Crystals with the half-Heusler structure: minimum optical phonon frequency, band gap and lattice parameter a

Here we look at 10 crystals with the half-Heusler structure. Their minimum optical phonon frequency, band gap and lattice parameter a were calculated in CP2K with LDA, and the table below shows the results.

```
crystal  min. optical phonon at Γ (cm⁻¹)  band gap (eV)  a (Å)
MnCoS                                229           0.00   5.29
MnCoSe                               198           0.00   5.49
TiCoAs                               266           1.38   5.49
ZrCoP                                273           1.32   5.60
FeNiSb                               174           0.00   5.72
ZrCoAs                               229           1.25   5.72
MnCoTe                               188           0.00   5.75
TiCoBi                               212           1.01   5.90
ZrNiSn                               204           0.59   6.01
NiSnSb                               124           0.00   6.22
```

Crystals with a larger band gap tend to have a higher minimum optical phonon frequency as well. Contrary to this tendency, ZrNiSn has a larger band gap than MnCoS (0.59 eV against 0.00 eV), while its minimum optical phonon frequency is lower (204 cm⁻¹ against 229 cm⁻¹). A mean band gap of 0.00 eV is found for the 3 crystals that contain manganese, against 0.79 eV for all the others.